## Films that contain oxygen and their ionisation energy, electron affinity and band gap

Here we have 8 films that contain oxygen, and for each one the table lists the ionisation energy, electron affinity and band gap, which we calculated with HSE06@PBE in GPAW 26.7.0. Just so it's clear, the relaxation of the structures was done earlier, with PBEsol.

```
crystal         crystal structure                    film  ionisation energy (eV)  electron affinity (eV)  band gap (eV)
SnO2(001)                P4_2/mnm                   6.4 Å                   8.342                    5.86          2.486
Ge2PNO(010)                    Cc                  12.4 Å                   6.218                    4.00          2.214
Li2TaNbO6(010)               Amm2                  13.1 Å                   8.884                    3.48          5.400
AlAgO2(11-20)                R-3m                   5.8 Å                   6.250                    3.41          2.838
ZrHfO4(010)                     –  10 Å, O at the surface                   8.239                    3.01          5.231
ZrSiO4(110)              I4_1/amd                   7.0 Å                   9.059                    2.84          6.220
Ba2LaTaO6(010)               C2/m                   9.1 Å                   6.169                    2.58          3.593
Y2O3(0001)                  P-3m1                  17.3 Å                   7.525                    1.58          5.942
```

The band gap spans from 2.214 eV for Ge2PNO(010) up to 6.220 eV for ZrSiO4(110). Now compare electron affinity with band gap: crystals with a larger electron affinity mostly have a smaller band gap. If you compare Li2TaNbO6(010) with Ba2LaTaO6(010), it goes against the trend. Li2TaNbO6(010) has the larger electron affinity (3.48 eV against 2.58 eV), and still its band gap (5.400 eV) is larger than that of Ba2LaTaO6(010) (3.593 eV).